## Films that contain aluminium compared by density of states near the Fermi level and work function

Below are 10 films that contain aluminium. The density of states near the Fermi level and work function shown for them are PBE results from Quantum ESPRESSO. Before these calculations, the crystal structures had been relaxed. The method for that was PBEsol.

\begin{tabular}{lrrrr}
\hline
crystal & crystal structure & film & DOS within 0.2 eV of the Fermi level (states/eV per atom) & work function (eV) \\
\hline
Al2Au5(311) & – & 9 Å, Al at the surface & 0.370 & 4.55 \\
Al3Ni2Cu(010) & Cmmm & 18.4 Å & 0.339 & 4.62 \\
MgAl2Cu(001) & – & 7 Å, Al at the surface & 0.474 & 3.90 \\
Al2NiCu2Sn(10-10) & – & 7 Å, Sn at the surface & 0.307 & 4.32 \\
Al3Ni2(10-11) & R-3m & 9.5 Å & 0.584 & 4.30 \\
Ti3Al(10-10) & – & 10 Å, Al at the surface & 1.258 & 4.59 \\
Zr3Ta5Al2N5(100) & – & 8 Å, Al at the surface & 0.502 & 4.27 \\
TiAlCoCu(110) & P4mm & 7.9 Å & 0.715 & 4.23 \\
Ta2AlGa(110) & Pmmm & 11.6 Å & 0.522 & 4.59 \\
Al3Ag(111) & Cu3Au type & 11.6 Å & 0.427 & 3.99 \\
\hline
\end{tabular}

Ti3Al(10-10) has the highest density of states near the Fermi level here, 1.258 states/eV per atom. Al2NiCu2Sn(10-10) has the lowest, 0.307 states/eV per atom. The work function and the density of states near the Fermi level do not track each other here. Knowing one tells you little about the other.